# Calculated surface energy and mean nearest-neighbour distance of films with (010) faces that contain nickel

Calculations with MACE-MPA-0, performed in MACE, provide the surface energy and mean nearest-neighbour distance of 19 films with (010) faces that contain nickel, which are shown in the table.

| crystal | crystal structure | film | surface energy (J/m²) | mean nearest-neighbour distance (Å) |
|---|---|---|---|---|
| NiSb2(010) | Pnnm | 15.9 Å | 0.603 | 2.5428 |
| In2Ni3Sb2(010) | Cm | 8.1 Å | 0.851 | 2.5599 |
| LuYInNi2(010) | Amm2 | 5.7 Å | 1.194 | 2.6147 |
| Al5CoNi(010) | Cm | 7.0 Å | 1.238 | 2.4282 |
| YAl3Ni(010) | Pnma | 4.0 Å | 1.337 | 2.5020 |
| Al3Ni(010) | Pnma | 11.0 Å | 1.456 | 2.4106 |
| Ni3PdSiGe(010) | P2_1/m | 5.6 Å | 1.742 | 2.3493 |
| NiCu2Pt(010) | C2/m | 3.9 Å | 1.821 | 2.4996 |
| Ni2SiGe(010) | Pmc2_1 | 11.2 Å | 1.861 | 2.3042 |
| Fe3CoNiPd(010) | Amm2 | 5.6 Å | 1.994 | 2.4971 |
| Ti2Ni2SiGe(010) | P2_1/m | 3.7 Å | 2.031 | 2.3557 |
| NiRuGe2(010) | Pmc2_1 | 6.2 Å | 2.107 | 2.3896 |
| Fe3CoNiPt(010) | Amm2 | 5.6 Å | 2.175 | 2.5234 |
| CoNiSi2(010) | Pmn2_1 | 10.3 Å | 2.235 | 2.2749 |
| Fe3Co2Ni(010) | Cmmm | 11.7 Å | 2.350 | 2.4422 |
| NiIrSi2(010) | Pmc2_1 | 17.9 Å | 2.414 | 2.3210 |
| FeNiSi2(010) | Pmn2_1 | 5.3 Å | 2.462 | 2.2864 |
| FeNiB2(010) | P2_1/m | 6.0 Å | 2.524 | 1.9156 |
| VNi2(010) | Immm | 3.5 Å | 2.619 | 2.3679 |

The mean nearest-neighbour distance ranges from 1.9156 Å for FeNiB2(010) to 2.6147 Å for LuYInNi2(010). As a rule, though not without exceptions, the crystals whose surface energy is higher are those whose mean nearest-neighbour distance is smaller. A case that does not fit is that of Fe3CoNiPt(010) and Al3Ni(010). The surface energy is 2.175 J/m² for Fe3CoNiPt(010) and 1.456 J/m² for Al3Ni(010), and the mean nearest-neighbour distance is 2.5234 Å and 2.4106 Å, so the crystal with the higher surface energy here has the larger mean nearest-neighbour distance.